## Calculated lattice parameter a, elastic constant C44 and Young's modulus of crystals of space group F-43m that contain oxygen

For 17 crystals of space group F-43m that contain oxygen, the lattice parameter a, elastic constant C44 and Young's modulus were computed with MACE-MPA-0 using MACE, and the results are given in the table.

| crystal | a (Å) | C44 (GPa) | Young's modulus (GPa) |
|---|---|---|---|
| ZnIn4CdO8 | 9.1898 | 61.46 | 131.62 |
| InCuIr4O8 | 8.8507 | 10.48 | 35.87 |
| KLiTi4O8 | 8.7869 | 32.89 | 73.43 |
| ZnCdRh4O8 | 8.7868 | 51.51 | 115.60 |
| CoCuIr4O8 | 8.6924 | 6.69 | 11.71 |
| MgZn4O8 | 8.6103 | 15.73 | 25.66 |
| MgTi4MnO8 | 8.6056 | 37.49 | 92.45 |
| Mg4SiPbO8 | 8.5456 | 88.22 | 184.33 |
| Mg4SiSnO8 | 8.4587 | 98.01 | 206.78 |
| MgZnGa4O8 | 8.4511 | 100.84 | 189.03 |
| ZnAl4CdO8 | 8.3167 | 110.82 | 197.47 |
| Mg4SiGeO8 | 8.2821 | 112.83 | 249.69 |
| KBaHfNbO6 | 8.2705 | 88.10 | 244.76 |
| BaSrTiNbO6 | 8.1184 | 85.37 | 225.68 |
| SrNbCrPbO6 | 8.0584 | 81.22 | 208.73 |
| TiSiO4 | 7.9421 | 36.92 | 73.97 |
| BaSO4 | 7.3806 | 25.00 | 45.04 |

Values of the elastic constant C44 extend from 112.83 GPa in the case of Mg4SiGeO8 to 6.69 GPa in the case of CoCuIr4O8. In most cases, a crystal with a higher Young's modulus than another also has the higher elastic constant C44 of the two. The tendency does not hold for KBaHfNbO6 and ZnAl4CdO8: KBaHfNbO6 has the higher Young's modulus of the two, 244.76 GPa against 197.47 GPa, but its elastic constant C44, 88.10 GPa, is lower than that of ZnAl4CdO8, 110.82 GPa. The comparison of BaSrTiNbO6 with MgZnGa4O8 also runs against the tendency. With a Young's modulus of 225.68 GPa, compared with 189.03 GPa for MgZnGa4O8, BaSrTiNbO6 has the higher Young's modulus of the two, but its elastic constant C44 is lower: 85.37 GPa against 100.84 GPa. For the series Mg4SiGeO8 112.83 GPa, Mg4SiSnO8 98.01 GPa, Mg4SiPbO8 88.22 GPa, whose members differ only in one element taken from successive periods of the same group, the elastic constant C44 decreases at every step.